Calculated ionisation energy, band gap and electron affinity of films with (11-20) faces

Calculations with PBE in GPAW yield the ionisation energy, band gap and electron affinity of the 8 films with (11-20) faces in the table. The crystal structures had been relaxed beforehand with r2SCAN.

```
crystal           crystal structure             film  ionisation energy (eV)  band gap (eV)  electron affinity (eV)
Si3Ge(11-20)                    R3m  3.9 Å, H-capped                   5.032           2.13                    2.90
Al2GaAs3(11-20)                P3m1            8.0 Å                   5.123           1.17                    3.95
BaS(11-20)                NiAs type            4.4 Å                   4.617           2.38                    2.23
SiGe3(11-20)                    R3m  7.9 Å, H-capped                   4.373           1.29                    3.08
GeSnSeS(11-20)                  R3m            4.0 Å                   4.638           1.15                    3.49
ZnCdSe2(11-20)                 P3m1           12.4 Å                   5.684           1.49                    4.20
Mg2PCl(11-20)                 P-6m2           13.4 Å                   4.906           1.51                    3.39
KSn2AsBr2(11-20)              P-6m2            6.3 Å                   4.350           0.22                    4.13
```

On the whole, the electron affinity falls as the band gap rises, though not in every case. A counterexample is ZnCdSe2(11-20), whose band gap of 1.49 eV is larger than the 1.15 eV of GeSnSeS(11-20), while its electron affinity, 4.20 eV, is larger than the 3.49 eV found for GeSnSeS(11-20). No crystal in the table exceeds the band gap of BaS(11-20) (2.38 eV), and none falls below that of KSn2AsBr2(11-20) (0.22 eV).